## Calculated maximum atomic spin moment and maximum shift of a host atom for indium vacancies

The maximum atomic spin moment and maximum shift of a host atom of 10 indium vacancies were calculated with PBEsol, using the unnamed code, and are collected in the table.

| crystal | crystal structure | defect | max. spin moment of an atom (μB) | max. shift of a host atom (Å) |
|---|---|---|---|---|
| In2Ni9Sb | P4/mmm | In vacancy, cell of 47 atoms | 0.40 | 0.13 |
| AlGa3In4N8 | Cm | In vacancy (site 1 of 4), cell of 31 atoms | 0.51 | 0.18 |
| ScInN2 | P3m1 | In vacancy, −2% biaxial strain in the (0001) plane, cell of 35 atoms | 0.51 | 0.18 |
| InAlN2 | R3m | In vacancy, cell of 27 atoms | 0.49 | 0.20 |
| ZnIn2O4 | spinel | In vacancy, cell of 27 atoms | 0.38 | 0.20 |
| MnInNi2 | Heusler | In vacancy, cell of 31 atoms | 3.60 | 0.23 |
| GaIn5N6 | P3m1 | In vacancy (site 2 of 5), cell of 35 atoms | 0.57 | 0.26 |
| InN | wurtzite | In vacancy, cell of 35 atoms | 0.52 | 0.29 |
| Al5In2As4P3 | R3m | In vacancy (next to 1 As and 3 P), cell of 41 atoms | 0.28 | 0.40 |
| Ga2InP3 | I-4m2 | In vacancy, cell of 29 atoms | 0.09 | 0.41 |

With 3.60 μB, the In vacancy in MnInNi2 shows the largest maximum atomic spin moment of the crystals listed, whereas the In vacancy in Ga2InP3 shows the smallest maximum atomic spin moment, 0.09 μB. Within the present data, the maximum atomic spin moment gives no clear indication of the maximum shift of a host atom.